**Crystals of space group P3m1 that contain sulfur and their lattice parameter a and formation energy**

Each row is one of 13 crystals of space group P3m1 that contain sulfur. The columns give the lattice parameter a and formation energy. These are calculated values (PBE+D3(BJ), ABINIT 10.8.3).

```
crystal,a (Å),formation energy (eV/atom)
Al4Se3S,3.6832,-0.71
Al4TeSeS2,3.7257,-0.64
Ga3InSe2S2,3.7490,-0.60
Al4TeSe2S,3.7722,-0.59
Ga4TeSeS2,3.7707,-0.53
In4Se3S,3.9946,-0.50
Al3GaTe2SeS,3.8618,-0.49
Sn2SeS3,3.7129,-0.48
In4TeSeS2,4.0374,-0.46
In4TeSe2S,4.0746,-0.43
AlGa3Te2SeS,3.8883,-0.43
Ga4Te2SeS,3.8957,-0.43
Al2Ga2Te2SeS,3.8804,-0.43
```

The lattice parameter a spans from 3.6832 Å for Al4Se3S to 4.0746 Å for In4TeSe2S. As a rule, a larger lattice parameter a comes with a higher formation energy. There may be exceptions.

Not all crystals follow it. Al4TeSe2S has a larger lattice parameter a than Sn2SeS3, 3.7722 Å versus 3.7129 Å. Its formation energy, however, is lower: -0.59 eV/atom versus -0.48 eV/atom. There is a further exception. In4Se3S has a larger lattice parameter a than Al2Ga2Te2SeS, 3.9946 Å against 3.8804 Å. Its formation energy, however, is lower. The values are -0.50 eV/atom for In4Se3S and -0.43 eV/atom for Al2Ga2Te2SeS. In the series Al4TeSeS2 3.7257 Å, Ga4TeSeS2 3.7707 Å, In4TeSeS2 4.0374 Å, one element is replaced by the next one down its group. Each time, the lattice parameter a increases. Similar lattice parameter a does not mean similar formation energy. Al4TeSeS2 has 3.7257 Å and Sn2SeS3 has 3.7129 Å. But the formation energy is -0.64 eV/atom for Al4TeSeS2 and -0.48 eV/atom for Sn2SeS3.